Calculated change in volume per atom and distance to the site's neighbours for point defects in crystals that contain silicon

Using SevenNet 0.13.0 and SevenNet-0, I worked out the change in volume per atom and distance to the site's neighbours of 14 point defects in crystals that contain silicon. The results are gathered in the table.

```
crystal,crystal structure,defect,change in volume (%),mean distance to neighbours (Å)
SiC,zinc blende,12.5% Br,11.140,2.3215
NiSi2,fluorite,"As-doped, cell of 24 atoms",5.005,2.6100
ZrSiO4,F-43m,"Ga-doped, cell of 24 atoms",4.832,1.8265
CoNiSi4,P4/mmm,"Pt-doped, cell of 24 atoms",2.487,2.4792
W2MoSi6,Immm,16.7% Ge,1.910,2.6698
CoSi2,fluorite,"As-doped, cell of 24 atoms",1.291,2.3570
CaTiSiO5,C2/c,"Na-doped, cell of 32 atoms",0.901,2.5385
ZrHfCo4Si4,Cmmm,8.33% Ge,0.805,2.3186
SiSn,R3m,20% Sb,0.802,2.6358
WSiGe,I4mm,"Cu-doped, cell of 27 atoms",0.215,2.7135
SnSiO4,C222_1,"Ga-doped, cell of 24 atoms",-0.080,1.8407
Si7Ge,P-43m,"P-doped, cell of 64 atoms",-0.402,2.3663
BaAlSiH,P3m1,"11.1% P, +0.5% biaxial strain in the (0001) plane",-0.754,2.4961
SiGe4Sn5,R3m,"Ga-doped, cell of 30 atoms",-1.841,2.6391
```

The largest distance to the site's neighbours in the table belongs to Cu-doped WSiGe, at 2.7135 Å, and the smallest to Ga-doped ZrSiO4, at 1.8265 Å. Knowing the change in volume per atom of a crystal in this table does not help much in guessing its distance to the site's neighbours. If I separate the 3 crystals that contain oxygen from the others, their mean distance to the site's neighbours comes to 2.0686 Å, compared with 2.5097 Å.